# Band gaps computed for a set of crystals that contain boron

Using LDA in ABINIT, we computed the band gaps of 9 crystals that contain boron. The table summarizes these results. We used structures relaxed previously with rev-vdW-DF2. We list the mean atomic mass for reference. It derives from the formula, not from the calculations.

```
crystal            band gap (eV)  mean atomic mass (u)
GaB3Sb2N2 (P3m1)             0.0                  46.7
GaBPN (P3m1)                 0.0                  31.4
InBN2 (P-6m2)                0.0                  38.4
GaB3As2N2 (P3m1)             0.0                  35.0
GaB3P2N2 (P3m1)              0.7                  24.0
In2B3N5 (Fmm2)               1.9                  33.2
InB2N3 (P6_3/mcm)            2.3                  29.7
BN (Fmm2)                    3.3                  12.4
BN (P-6m2)                   4.2                  12.4
```

We separate the 4 crystals that contain gallium from the rest. Their mean band gap is 0.2 eV, against 2.3 eV for the others. A higher mean atomic mass usually goes with a smaller band gap in this set. Compare In2B3N5 with GaBPN. The mean atomic mass is higher for In2B3N5 (33.2 u against 31.4 u). The band gap is larger for In2B3N5 (1.9 eV against 0.0 eV).